## Table of volume per atom and bulk modulus for crystals that contain arsenic

The 13 crystals that contain arsenic in the table come with their volume per atom and bulk modulus. These are PET-OMat-S results from UPET.

```
crystal        structure  volume per atom (Å³)  bulk modulus (GPa)
GaAl3As4           Pm-3m                  18.9                  80
Al3Bi2As            P3m1                  30.0                  45
Al3BSbAs2P          Amm2                  21.7                  74
ScAlGa4In2As8         Pm                  25.9                  55
Ga2In3As2N3         Imm2                  18.6                  88
Y3ZnTlAs4          P-43m                  33.0                  37
Ga3SbAs2            P3m1                  25.9                  52
Cs4Sb3AsP2            Cm                  45.8                   9
Al2In3As4P            Cm                  26.3                  57
Ta2AsP                Pc                  16.7                 190
Ca6As3Br2Cl         P31m                  31.7                  32
AlGa2AsP2           Imm2                  21.7                  72
NaFeNiAs2          I-4m2                  17.5                  49
```

On the whole, the volume per atom is smaller in crystals whose bulk modulus is higher. The tendency does not hold for Al3BSbAs2P compared with NaFeNiAs2. Al3BSbAs2P has the higher bulk modulus, 74 GPa against 49 GPa. Its volume per atom of 21.7 Å³ is still larger than the 17.5 Å³ of NaFeNiAs2. The highest bulk modulus in the table belongs to Ta2AsP, at 190 GPa. The lowest belongs to Cs4Sb3AsP2, at 9 GPa.